We calculated defect formation energy, maximum shift of a host atom and outward shift of the neighbours for 14 oxygen vacancies with PBEsol, using Quantum ESPRESSO 7.5. The table gives the results.

```json
[
  {"crystal": "WMoO6", "crystal structure": "P4mm", "defect": "O vacancy (next to 1 W), cell of 31 atoms", "defect formation energy (eV)": 3.3, "max. shift of a host atom (Å)": 0.436, "mean outward shift of neighbours (Å)": 0.436},
  {"crystal": "HfWO5", "crystal structure": "Pm", "defect": "O vacancy (site 5 of 5), cell of 27 atoms", "defect formation energy (eV)": 3.9, "max. shift of a host atom (Å)": 0.540, "mean outward shift of neighbours (Å)": 0.364},
  {"crystal": "Ba2SrTi3O9", "crystal structure": "P4mm", "defect": "O vacancy (site 4 of 6), cell of 29 atoms", "defect formation energy (eV)": 5.2, "max. shift of a host atom (Å)": 0.270, "mean outward shift of neighbours (Å)": 0.270},
  {"crystal": "ZrTi2Pb3O9", "crystal structure": "P4mm", "defect": "O vacancy (site 2 of 6), cell of 29 atoms", "defect formation energy (eV)": 5.1, "max. shift of a host atom (Å)": 0.248, "mean outward shift of neighbours (Å)": 0.248},
  {"crystal": "SrTiO3", "crystal structure": "I4/mcm", "defect": "O vacancy (6-fold site), cell of 39 atoms", "defect formation energy (eV)": 5.3, "max. shift of a host atom (Å)": 0.160, "mean outward shift of neighbours (Å)": 0.140},
  {"crystal": "Ca6SeSO4", "crystal structure": "P-3m1", "defect": "O vacancy (site 2 of 2), cell of 35 atoms", "defect formation energy (eV)": 6.4, "max. shift of a host atom (Å)": 0.104, "mean outward shift of neighbours (Å)": 0.103},
  {"crystal": "LiTaO3", "crystal structure": "R3c", "defect": "O vacancy, cell of 39 atoms", "defect formation energy (eV)": 6.6, "max. shift of a host atom (Å)": 0.114, "mean outward shift of neighbours (Å)": 0.022},
  {"crystal": "La5YO9", "crystal structure": "Cm", "defect": "O vacancy (site 9 of 9), cell of 29 atoms", "defect formation energy (eV)": 6.4, "max. shift of a host atom (Å)": 0.072, "mean outward shift of neighbours (Å)": 0.011},
  {"crystal": "BaSrNb2O6", "crystal structure": "P4/mmm", "defect": "O vacancy (site 3 of 3), cell of 29 atoms", "defect formation energy (eV)": 6.3, "max. shift of a host atom (Å)": 0.053, "mean outward shift of neighbours (Å)": 0.006},
  {"crystal": "Al2SiO5", "crystal structure": "P-1", "defect": "O vacancy (site 5 of 10), cell of 31 atoms", "defect formation energy (eV)": 6.9, "max. shift of a host atom (Å)": 0.068, "mean outward shift of neighbours (Å)": -0.019},
  {"crystal": "Y2HfSiO7", "crystal structure": "Cm", "defect": "O vacancy (site 1 of 5), cell of 32 atoms", "defect formation energy (eV)": 6.7, "max. shift of a host atom (Å)": 0.069, "mean outward shift of neighbours (Å)": -0.024},
  {"crystal": "Ti3WO8", "crystal structure": "Cmmm", "defect": "O vacancy (site 3 of 3), cell of 23 atoms", "defect formation energy (eV)": 5.7, "max. shift of a host atom (Å)": 0.405, "mean outward shift of neighbours (Å)": -0.101},
  {"crystal": "Zr3TiO8", "crystal structure": "I-42m", "defect": "O vacancy (4-fold site), cell of 23 atoms", "defect formation energy (eV)": 5.7, "max. shift of a host atom (Å)": 0.232, "mean outward shift of neighbours (Å)": -0.138},
  {"crystal": "IrO2", "crystal structure": "–", "defect": "O vacancy, sheet, cell of 35 atoms", "defect formation energy (eV)": 2.5, "max. shift of a host atom (Å)": 0.179, "mean outward shift of neighbours (Å)": -0.166}
]
```

The largest maximum shift of a host atom is found for the O vacancy in HfWO5 and the smallest maximum shift of a host atom for the O vacancy in BaSrNb2O6, at 0.540 Å and 0.053 Å. The maximum shift of a host atom and the defect formation energy largely run against each other: a larger maximum shift of a host atom usually comes with a lower defect formation energy. The trend does not hold for the O vacancy in Ti3WO8 and the O vacancy in IrO2. With 0.405 Å against 0.179 Å, the maximum shift of a host atom of the O vacancy in Ti3WO8 is larger, while its defect formation energy, 5.7 eV against 2.5 eV, is higher. Likewise, the O vacancy in LiTaO3 combines a larger maximum shift of a host atom than the O vacancy in BaSrNb2O6 (0.114 Å versus 0.053 Å) with a higher defect formation energy (6.6 eV versus 6.3 eV). The 3 crystals that contain tungsten have a mean maximum shift of a host atom of 0.460 Å, the others one of 0.143 Å. The defects are neutral, and their energies are for atoms exchanged with the pure elements.